Unnamed-code calculations at the PBEsol level gave the elastic constant C13 and longitudinal speed of sound of the 9 crystals of two elements listed here.

\begin{tabular}{lrr}
\hline
crystal & C13 (GPa) & longitudinal speed of sound (km/s) \\
\hline
NiO (R-3m) & 185.74 & 6.76 \\
IrRu5 (R32) & 197.89 & 6.68 \\
Ta6V7 (R-3m) & 170.35 & 4.87 \\
In2S3 (R-3c) & 53.81 & 4.81 \\
Ta2Pt (I4/mcm) & 138.17 & 4.74 \\
SrPd5 (P6/mmm) & 95.32 & 4.66 \\
Y6O (P-31m) & 30.05 & 4.39 \\
ZnTe (R3m) & 27.62 & 3.78 \\
CoPb2 (I4/mcm) & 57.98 & 3.26 \\
\hline
\end{tabular}

The elastic constant C13 is highest for IrRu5 (197.89 GPa) and lowest for ZnTe (27.62 GPa). Crystals with a higher elastic constant C13 mostly have a higher longitudinal speed of sound. One exception: SrPd5 has a higher elastic constant C13 than In2S3 (95.32 GPa against 53.81 GPa), while its longitudinal speed of sound is lower (4.66 km/s against 4.81 km/s).